Using SIESTA 5.4.2 at the WC level, we calculated the maximum gap near the Fermi level and maximum atomic spin moment of 10 point defects in crystals that contain niobium. The table summarizes the results. These calculations start from structures relaxed with r2SCAN.

| crystal | crystal structure | defect | max. gap near the Fermi level (eV) | max. spin moment of an atom (μB) |
|---|---|---|---|---|
| Sc2TaNbO8 | P2 | Cd-doped, cell of 24 atoms | 3.52 | 0.1 |
| LuNbO4 | P2/c | Lu vacancy, cell of 23 atoms | 2.63 | 0.5 |
| Ca2Nb2O7 | Fd-3m | Na-doped, cell of 44 atoms | 1.93 | 0.4 |
| K2TaNbO6 | Amm2 | O vacancy (site 3 of 5), cell of 29 atoms | 1.87 | 0.0 |
| HfNb2O6 | P4_2/mnm | Hf vacancy, cell of 35 atoms | 1.87 | 0.0 |
| RbNbO3 | Amm2 | Nb vacancy, cell of 29 atoms | 1.46 | 0.3 |
| K2NbSbO6 | Pmm2 | Sb vacancy, cell of 39 atoms | 1.28 | 0.7 |
| LiNbO3 | R3c | Pt-doped, cell of 70 atoms | 1.04 | 0.7 |
| TaNbV2O10 | Pm | 5% N | 0.81 | 0.6 |
| KNbO3 | Amm2 | Ru-doped, cell of 40 atoms | 0.61 | 1.6 |

Crystals with a larger maximum gap near the Fermi level tend to have a smaller maximum atomic spin moment. The Lu vacancy in LuNbO4 departs from this trend: its maximum gap near the Fermi level of 2.63 eV exceeds the 1.87 eV of the O vacancy in K2TaNbO6, yet its maximum atomic spin moment of 0.5 μB is larger than the 0.0 μB of the O vacancy in K2TaNbO6.